Calculations with vdW-DF in SIESTA provided the maximum atomic spin moment and degree of spin polarisation near the Fermi level of 6 crystals of four elements, which are summarized in the table below. The crystal structures used here had been relaxed beforehand with PBE. The mean atomic mass listed in the table is not a calculated result. It follows directly from the chemical formula.

```json
[
  {"crystal": "Zr2CrCN2", "structure": "P-3m1", "max. spin moment of an atom (μB)": 2.36, "mean atomic mass (u)": 46, "degree of spin polarisation (%)": 29.4},
  {"crystal": "HfCdCu2O4", "structure": "P-3m1", "max. spin moment of an atom (μB)": 0.16, "mean atomic mass (u)": 60, "degree of spin polarisation (%)": 0.9},
  {"crystal": "Cr2FeAuO4", "structure": "C2/m", "max. spin moment of an atom (μB)": 3.05, "mean atomic mass (u)": 53, "degree of spin polarisation (%)": 97.7},
  {"crystal": "ZrHf2Cr2N5", "structure": "I4/mmm", "max. spin moment of an atom (μB)": 2.75, "mean atomic mass (u)": 62, "degree of spin polarisation (%)": 19.3},
  {"crystal": "YScTi2O6", "structure": "P3m1", "max. spin moment of an atom (μB)": 0.96, "mean atomic mass (u)": 33, "degree of spin polarisation (%)": 97.9},
  {"crystal": "Fe2CoNiB4", "structure": "Pm", "max. spin moment of an atom (μB)": 0.89, "mean atomic mass (u)": 34, "degree of spin polarisation (%)": 55.4}
]
```

When the crystals are compared pairwise, the one with the higher degree of spin polarisation near the Fermi level mostly has the lower mean atomic mass. Not every pair follows the rule. For Cr2FeAuO4 the degree of spin polarisation near the Fermi level is 97.7 % and for Zr2CrCN2 it is 29.4 %, yet the mean atomic mass of Cr2FeAuO4 (53 u) is higher than that of Zr2CrCN2 (46 u). The degree of spin polarisation near the Fermi level is almost equal for Cr2FeAuO4 (97.7 %) and YScTi2O6 (97.9 %), whereas the mean atomic mass is 53 u for the former and 33 u for the latter.